UPET calculations at the PET-OMAD-S level gave the shear modulus, minimum optical phonon frequency and longitudinal speed of sound of the 13 crystals that contain selenium listed here.

```
crystal     structure  shear modulus (GPa)  min. optical phonon at Γ (cm⁻¹)  longitudinal speed of sound (km/s)
Cd5Te4Se          R3m                   14                             21.1                               3.210
Cd5TeSe4         Imm2                   14                             29.9                               3.446
MgCd3TeSe3       P3m1                   14                             26.4                               3.543
Cd6Te2SeS3       P3m1                   15                             21.0                               3.595
Cd6TeSe3S2         C2                   16                             39.8                               3.642
ZnCd3Se4           Pm                   17                             32.4                               3.674
MgCd2Se3         P3m1                   13                             29.6                               3.706
Mg2TeSe         I-42d                   10                             51.0                               3.801
MgZn2Se3         P3m1                   22                             44.4                               4.288
Mg3ZnSe4        P-43m                   16                             65.0                               4.329
Al6Se7         P2_1/m                   30                             37.8                               4.442
FeSeS          Pmn2_1                  111                            157.6                               6.767
Mg6WSeO12         R-3                   75                            129.9                               7.127
```

- Crystals with a higher minimum optical phonon frequency mostly have a higher longitudinal speed of sound.
- One exception: Mg2TeSe has a higher minimum optical phonon frequency than Al6Se7 (51.0 cm⁻¹ against 37.8 cm⁻¹), while its longitudinal speed of sound is lower (3.801 km/s against 4.442 km/s).
- The longitudinal speed of sound is highest for Mg6WSeO12 (7.127 km/s) and lowest for Cd5Te4Se (3.210 km/s).
- The longitudinal speed of sound averages 3.545 km/s over the 7 crystals that contain cadmium and 5.126 km/s over all others.

The calculations say nothing about whether all of these crystals can be made. Some have been described only on paper.